Effective electron mass and minimum direct gap across a set of crystals that contain boron

We calculated the effective electron mass and minimum direct gap of 19 crystals that contain boron with LDA, running the calculations in SIESTA. The table gathers the results. The geometry of each crystal comes from an earlier relaxation with PBEsol, a separate method. The mean atomic mass was not calculated in the usual sense. You can get it from the formula alone.

| crystal | electron mass (mₑ) | mean atomic mass (u) | minimum direct gap (eV) |
|---|---|---|---|
| In2BN3 (P6_3mc) | 0.1 | 47 | 0.6 |
| ScIn6BN8 (P-42m) | 0.2 | 54 | 0.9 |
| YGa2BN4 (Cm) | 0.2 | 37 | 1.6 |
| Al2GaBAs4 (P-42m) | 0.2 | 54 | 1.0 |
| Al2Ga3BN6 (Cm) | 0.3 | 30 | 3.2 |
| BAs (zinc blende) | 0.3 | 43 | 3.4 |
| AlB3As4 (P-43m) | 0.3 | 45 | 1.0 |
| Al2BP3 (I-4m2) | 0.3 | 26 | 0.9 |
| Ca3BN3 (P4/mmm) | 0.4 | 25 | 0.5 |
| Al2GaBN4 (I-42m) | 0.4 | 24 | 3.0 |
| Al2GaBN4 (Cm) | 0.4 | 24 | 3.6 |
| AlB3P2N2 (P3m1) | 0.4 | 19 | 1.2 |
| Sc2BN3 (P6_3mc) | 0.4 | 24 | 2.8 |
| AlBN2 (P-4m2) | 0.4 | 16 | 3.0 |
| Al2BN3 (P6_3mc) | 0.5 | 18 | 4.8 |
| Li2GaBO4 (C2/m) | 0.5 | 20 | 3.6 |
| GaBO3 (R-3c) | 0.6 | 26 | 4.1 |
| AlB3N4 (Pm) | 0.6 | 14 | 3.5 |
| InB3N4 (P-43m) | 0.9 | 25 | 3.4 |

Start by finding the ends of the range. Al2BN3 has the largest minimum direct gap in the table, 4.8 eV, and Ca3BN3 has the smallest minimum direct gap, 0.5 eV. Sort the rows by minimum direct gap and the effective electron mass mostly climbs along with it, so a larger minimum direct gap usually means a larger effective electron mass. YGa2BN4 and Ca3BN3 run against this tendency. YGa2BN4 has the larger minimum direct gap of the two (1.6 eV and 0.5 eV), while its effective electron mass is smaller (0.2 mₑ and 0.4 mₑ).

It is worth remembering that not all of these crystals may be possible to make. Calculations like these cannot tell us that, and some exist only on paper.